Calculated surface energy and mean nearest-neighbour distance of films that contain phosphorus

This table lists 8 films that contain phosphorus together with their surface energy and mean nearest-neighbour distance, each computed with CHGNet 0.3.0 as implemented in the chgnet package.

| crystal | crystal structure | film | surface energy (J/m²) | mean nearest-neighbour distance (Å) |
|---|---|---|---|---|
| GdP(001) | rock salt | 11.3 Å | 0.499 | 2.8232 |
| Mg4PBr5(10-10) | P-62m | 6.8 Å | 0.075 | 2.5669 |
| Nb2AsP(010) | Imm2 | 6.8 Å | 1.410 | 2.5454 |
| InP(110) | zinc blende | 12.5 Å | 0.199 | 2.5278 |
| Al3AsP2(010) | Imm2 | 17.6 Å | 0.521 | 2.3720 |
| GaP(110) | zinc blende | 13.5 Å | 0.411 | 2.3588 |
| NbMnP(010) | Pnma | 3.6 Å | 1.303 | 2.3531 |
| Ga2PN(11-20) | P3m1 | 3.6 Å | 0.251 | 2.0033 |

Values of the mean nearest-neighbour distance range from 2.0033 Å for Ga2PN(11-20) to 2.8232 Å for GdP(001). No clear relationship between the surface energy and the mean nearest-neighbour distance emerges from this table.